## Calculated band gaps for crystals of space group R-3

This table collects calculated band gaps for 21 crystals of space group R-3. The calculations used r2SCAN and were carried out in VASP. Before the present calculations, each structure was relaxed with PBE. Unlike the other columns, the mean atomic mass follows from the formula alone.

| crystal | band gap (eV) | mean atomic mass (u) |
|---|---|---|
| Al2O3 | 6.59 | 20.39 |
| CaZrO3 | 5.33 | 35.86 |
| Ba2LaTaO6 | 4.12 | 69.05 |
| Si3C | 0.00 | 24.07 |
| Si3Ge | 0.00 | 39.22 |
| TiFeO3 | 0.00 | 30.34 |
| Y6MoO12 | 2.61 | 43.23 |
| Tl6TeO6 | 1.83 | 111.53 |
| TaAg2SbO6 | 2.05 | 61.44 |
| CdPtF6 | 2.52 | 52.68 |
| La2MgMoO6 | 0.00 | 49.41 |
| AlIn3O6 | 2.13 | 46.74 |
| La2MgTiO6 | 3.63 | 44.60 |
| Li2TaVO6 | 1.65 | 34.18 |
| MgTiO3 | 3.98 | 24.03 |
| LiTaO3 | 4.87 | 47.18 |
| CuSnF6 | 0.00 | 37.03 |
| Na2TaSbO6 | 3.23 | 44.47 |
| Li2TaSbO6 | 3.38 | 41.26 |
| Ba2TaBiO6 | 2.94 | 76.06 |
| ZnPtF6 | 2.42 | 46.81 |

Averaged over the 16 crystals that contain oxygen, the band gap is 3.02 eV. For the rest of the table the mean is 0.99 eV. Sorting by band gap does not produce any recognizable order in the mean atomic mass.